**Table of defect formation energy, gap between filled and empty levels and maximum shift of a host atom for point defects in crystals that contain carbon**

Using VASP with PBEsol, we calculated the defect formation energy, gap between filled and empty levels and maximum shift of a host atom for 7 point defects in crystals that contain carbon. The table shows what came out.

```
crystal	crystal structure	defect	defect formation energy (eV)	gap between filled and empty levels (eV)	max. shift of a host atom (Å)
Si5GeC6	P3m1	Cu interstitial, cell of 49 atoms	5.30	0.000	0.12
HfC	zinc blende	Cu interstitial, cell of 33 atoms	-0.95	0.000	0.12
Si14GeC	P-4m2	Li interstitial, cell of 33 atoms	-0.01	0.000	0.13
SiC	R3m	Si-on-C antisite (site 5 of 5), cell of 40 atoms	4.14	0.319	0.33
SiC2	P3m1	C vacancy (site 1 of 4), −1.2% biaxial strain in the (0001) plane, cell of 23 atoms	1.79	0.161	0.33
HfSiC2	P6_3mc	Si-on-C antisite (next to 3 Hf and 1 Si), cell of 32 atoms	4.22	0.000	0.63
Sr2Li2TeC	Pmn2_1	Te interstitial, cell of 25 atoms	-0.81	0.379	1.55
```

The gap between filled and empty levels and the maximum shift of a host atom mostly rise together here. The Si-on-C antisite in SiC and the Si-on-C antisite in HfSiC2 go against this. Although the Si-on-C antisite in SiC has the larger gap between filled and empty levels of the two, 0.319 eV against 0.000 eV, its maximum shift of a host atom is smaller, 0.33 Å against 0.63 Å.

The defect energies are for neutral defects, with atoms exchanged with the pure elements.